Minimum direct gaps of crystals with the wurtzite structure from calculation

We calculated the minimum direct gaps of 12 crystals with the wurtzite structure using TPSS as implemented in Quantum ESPRESSO, and the results are collected in the following table. All calculations were carried out on structures that had been relaxed beforehand using PBEsol. The mean atomic mass is not a calculated result but follows directly from the chemical formula.

```
crystal  mean atomic mass (u)  minimum direct gap (eV)
BN                         12                    8.588
BeO                        13                    7.757
SiC                        20                    4.141
AlN                        20                    4.281
BeS                        21                    5.387
MgS                        28                    3.718
LiBr                       43                    5.320
ZnS                        49                    2.492
CuCl                       49                    0.865
CuBr                       72                    0.780
CdS                        72                    1.418
CuI                        95                    1.534
```

Of all entries, BN shows the largest minimum direct gap, 8.588 eV, and CuBr the smallest, 0.780 eV. Across the table, the mean atomic mass generally runs opposite to the minimum direct gap: where the minimum direct gap is larger, the mean atomic mass is usually lower. For LiBr and SiC the tendency does not hold. With 5.320 eV, the minimum direct gap of LiBr is larger than the 4.141 eV of SiC, yet its mean atomic mass, 43 u, is higher than 20 u. A mean minimum direct gap of 1.060 eV is found for the 3 crystals that contain copper, against 4.789 eV for the remaining crystals. In the series CuCl 0.865 eV, CuBr 0.780 eV, CuI 1.534 eV, in which a single element is replaced by the next one down its group, the minimum direct gap does not change monotonically.